In the table, calculated values of the formation energy and mean nearest-neighbour distance are given for 14 crystals of space group Cmmm. The calculations were performed with SevenNet at the SevenNet-0 level.

```
crystal	formation energy (eV/atom)	mean nearest-neighbour distance (Å)
BaSrZr2O6	-3.2521	2.2499
ScNbO4	-3.0020	2.0261
YNbO4	-2.9892	2.0547
HfSiO4	-2.9603	1.8505
LaNbO4	-2.9165	2.0806
Na2AgF4	-1.9900	2.1653
Na2CeTe2F	-1.6470	2.8627
TiNb5N6	-1.0883	2.1404
Co3NiSi8	-0.4625	2.3156
Fe7NiPt8	-0.1668	2.6416
TaW	-0.1553	2.7983
CoCu3	0.1190	2.4811
AgMo3	0.2591	2.7245
AgW3	0.3628	2.7169
```

- Where the mean nearest-neighbour distance is larger, the formation energy is mostly higher too.
- Na2CeTe2F goes against this: its mean nearest-neighbour distance is larger than that of CoCu3 (2.8627 Å against 2.4811 Å), yet its formation energy is lower (-1.6470 eV/atom against 0.1190 eV/atom).
- Descending one group in the series ScNbO4 -3.0020 eV/atom, YNbO4 -2.9892 eV/atom, LaNbO4 -2.9165 eV/atom, with all other elements unchanged, leads to a higher formation energy at each step.
- Among the crystals listed, the formation energy is highest for AgW3, at 0.3628 eV/atom, and lowest for BaSrZr2O6, at -3.2521 eV/atom.
- A mean formation energy of -3.0240 eV/atom is obtained for the 5 crystals that contain oxygen, compared with -0.5299 eV/atom for the rest.